For 13 crystals that contain nickel, we calculated the net spin moment per atom and volume per atom with PBE+U, using VASP. The results are collected in the following table. Keep in mind that the mean atomic mass comes from the chemical formula, not from the calculations.

```
crystal      structure  net moment per atom (μB)  mean atomic mass (u)  volume per atom (Å³)
Li2NiF5           C2/c                      0.00                  20.9                  10.4
Na14MnNiO9          P3                      0.28                  23.2                  14.6
Li3VNi2O6         C2/m                      0.33                  23.8                   9.1
NaTi2NiO6         C222                      0.30                  27.3                  17.9
Ti2Fe3NiO8        C2/c                      0.14                  32.1                  11.4
Ca3InNiO6         R-3c                      0.09                  35.4                  12.4
NbFeNi2O6           R3                      0.50                  36.2                  10.8
GeNi2O4         spinel                      0.00                  36.3                  10.3
Lu2NiSi4O12       C2/m                      0.10                  37.5                  12.2
SrNiGe2O6         C2/c                      0.00                  38.8                  12.9
Ba4Sc2Ni2O9       Fmmm                      0.00                  53.0                  16.4
Eu2NiMoO6        Fm-3m                      1.60                  55.5                  12.6
GdNi8Si3          C2/c                      0.59                  59.3                  12.3
```

In this table, the mean atomic mass and the net spin moment per atom show no clear relation.